Using GPAW 26.7.0 with HSE06@PBE, we calculated the ionisation energy, electron affinity and band gap of 15 films that contain silicon. The results are tabulated here. All structures had previously been relaxed at the PBE level.

| crystal | crystal structure | film | ionisation energy (eV) | electron affinity (eV) | band gap (eV) |
|---|---|---|---|---|---|
| TaSi2BiO8(100) | I-4m2 | 3.4 Å | 7.453 | 4.10 | 3.36 |
| SiGeO4(100) | P2_1 | 8.8 Å | 9.758 | 3.80 | 5.96 |
| SiC(110) | zinc blende | 15.4 Å, H-capped | 5.654 | 3.04 | 2.61 |
| Y2Si2O7(110) | C2/m | 10.8 Å | 7.628 | 1.77 | 5.86 |
| MgSiO3(0001) | R-3 | 9.1 Å | 6.491 | 0.93 | 5.57 |
| Si3Sn(11-20) | R3m | 8.1 Å, H-capped | 5.016 | 3.26 | 1.76 |
| SiGe3(10-10) | P6_3mc | 10.4 Å, H-capped | 4.780 | 3.38 | 1.40 |
| ZnSiO3(100) | C2/m | 17.8 Å | 7.750 | 4.64 | 3.11 |
| SiSnC2(11-20) | R3m | 5.0 Å | 5.199 | 4.41 | 0.79 |
| Si2Ge(001) | C2/m | 4.5 Å, H-capped | 5.474 | 2.98 | 2.50 |
| Si5Ge(100) | Imm2 | 3.9 Å, H-capped | 5.524 | 2.65 | 2.87 |
| Si4GeSn(100) | Imm2 | 4.0 Å, H-capped | 5.169 | 2.91 | 2.26 |
| Si3Ge(11-20) | R3m | 5.9 Å, H-capped | 5.200 | 3.05 | 2.15 |
| MgSiN2(100) | Pna2_1 | 8.0 Å | 5.696 | 2.31 | 3.38 |
| SiGe2(001) | Cmcm | 16.4 Å, H-capped | 4.548 | 3.73 | 0.82 |

Band gaps range from 0.79 eV for SiSnC2(11-20) to 5.96 eV for SiGeO4(100). Where the ionisation energy is higher, the band gap is usually larger too. Compared with MgSiO3(0001), ZnSiO3(100) has a higher ionisation energy (7.750 eV versus 6.491 eV) and yet a smaller band gap (3.11 eV versus 5.57 eV).